A table of density and volume per atom for crystals that contain tellurium

We calculated the density and volume per atom of 7 crystals that contain tellurium with PBEsol in VASP 6.6.1, and the results are listed below. The mean atomic mass is included for reference and follows from the formula alone.

\begin{tabular}{lrrr}
\hline
crystal & density (g/cm³) & volume per atom (Å³) & mean atomic mass (u) \\
\hline
Pb2TeS (R3m) & 6.299 & 37.835 & 143.5 \\
In5AgTe8 (C2) & 5.910 & 34.173 & 121.6 \\
MgAg2SnTe4 (I-42m) & 5.517 & 32.700 & 108.6 \\
SbTe4 (P4/mcc) & 6.753 & 31.089 & 126.4 \\
Te5Se (C2) & 6.469 & 30.675 & 119.5 \\
Hg2TeS (Cm) & 7.824 & 29.760 & 140.2 \\
TiCoTe4 (P2/m) & 7.138 & 23.931 & 102.9 \\
\hline
\end{tabular}

The volume per atom and the density mostly pull in opposite directions here: a larger volume per atom usually comes with a lower density. Not all crystals follow this pattern. The volume per atom is larger for Pb2TeS (37.835 Å³) than for MgAg2SnTe4 (32.700 Å³), whereas the density of Pb2TeS (6.299 g/cm³) is higher than that of MgAg2SnTe4 (5.517 g/cm³). Although the atoms of Pb2TeS take up more room than those of MgAg2SnTe4, Pb2TeS is the denser of the two. This is because its mean atomic mass is higher: 143.5 u compared with 108.6 u. Density is mean atomic mass over volume per atom, so the mass wins out here. The density ranges from 5.517 g/cm³ for MgAg2SnTe4 up to 7.824 g/cm³ for Hg2TeS.